## Films that contain oxygen: maximum atomic spin moment and band gap

The table lists the maximum atomic spin moment and band gap of 9 films that contain oxygen. All values were calculated with HSE06 in VASP. The geometries used here come from an earlier relaxation with PBEsol.

| crystal | crystal structure | film | max. spin moment of an atom (μB) | band gap (eV) |
|---|---|---|---|---|
| MnWO4(001) | P2/c | 5.0 Å | 4.5 | 4.06 |
| Nd2O3(0001) | P-3m1 | 6.0 Å | 2.8 | 4.02 |
| MoSnO4(110) | I4_1md | 4.7 Å | 0.0 | 3.78 |
| Gd2O3(11-20) | – | 7 Å, Gd at the surface | 6.8 | 3.65 |
| LaGdO3(11-20) | – | 7 Å, La at the surface | 6.8 | 3.56 |
| NiWO4(110) | P2/c | 7.1 Å | 1.7 | 3.39 |
| NbCrO4(100) | I-4m2 | 7.7 Å | 2.9 | 2.76 |
| SrNiO2(001) | Cmcm | 7.4 Å | 1.6 | 2.60 |
| Ta2FeO6(100) | P4_2/mnm | 4.8 Å | 3.6 | 2.13 |

The data give no sign of a systematic connection between band gap and maximum atomic spin moment.